**Computed minimum direct gap, mean nearest-neighbour distance and effective electron mass in crystals that contain titanium**

For 10 crystals that contain titanium I calculated the minimum direct gap, mean nearest-neighbour distance and effective electron mass with LDA, using VASP, and the following table sets out the results.

| crystal | structure | minimum direct gap (eV) | mean nearest-neighbour distance (Å) | electron mass (mₑ) |
|---|---|---|---|---|
| KTi2BiO6 | Pmm2 | 2.7 | 1.991 | 0.97 |
| KLaTi2O6 | Pmm2 | 2.0 | 2.073 | 0.58 |
| Ti3Si5C8 | P-4 | 0.9 | 1.906 | 0.66 |
| BaSrTi2O6 | R3m | 1.9 | 2.079 | 0.58 |
| SrTi2SnO6 | Fm-3m | 1.5 | 2.093 | 0.56 |
| HfTi2Pb3O9 | Cmmm | 2.0 | 2.076 | 0.68 |
| Hf3TiO8 | P-4m2 | 2.3 | 2.010 | 1.18 |
| BaTiV2O8 | I-4m2 | 1.5 | 1.813 | 1.09 |
| Sr3ZrTi2O9 | P-3m1 | 2.4 | 2.100 | 0.55 |
| HfTiSn2O6 | Fm-3m | 1.7 | 2.115 | 0.24 |

If there is a connection between minimum direct gap and effective electron mass in these crystals, the table does not show it clearly.